I used the unnamed code with PBE0 to calculate the minimum direct gaps for 6 crystals that contain molybdenum. The table gives the values I obtained. The crystal structures used here had already been relaxed with rVV10. Unlike the other columns, the mean atomic mass comes from the formula and not from the calculations.

```
crystal	minimum direct gap (eV)	mean atomic mass (u)
WMoTe4 (C2/m)	2.007	131.7
WMo3Te6Se2 (Imm2)	1.696	116.3
W3MoTeSe7 (Cm)	2.335	110.7
MoTeSe (P6_3mc)	2.284	100.8
MoSnS4 (P-6m2)	2.128	57.1
WMo3O12 (Pm)	4.325	41.5
```

As far as I can see, the mean atomic mass tends to be lower where the minimum direct gap is larger, with some exceptions. For W3MoTeSe7 and MoSnS4, the relation is reversed. The minimum direct gap of W3MoTeSe7 is larger (2.335 eV against 2.128 eV), but its mean atomic mass is higher (110.7 u against 57.1 u). I found the largest minimum direct gap for WMo3O12, at 4.325 eV, while the smallest belongs to WMo3Te6Se2, at 1.696 eV.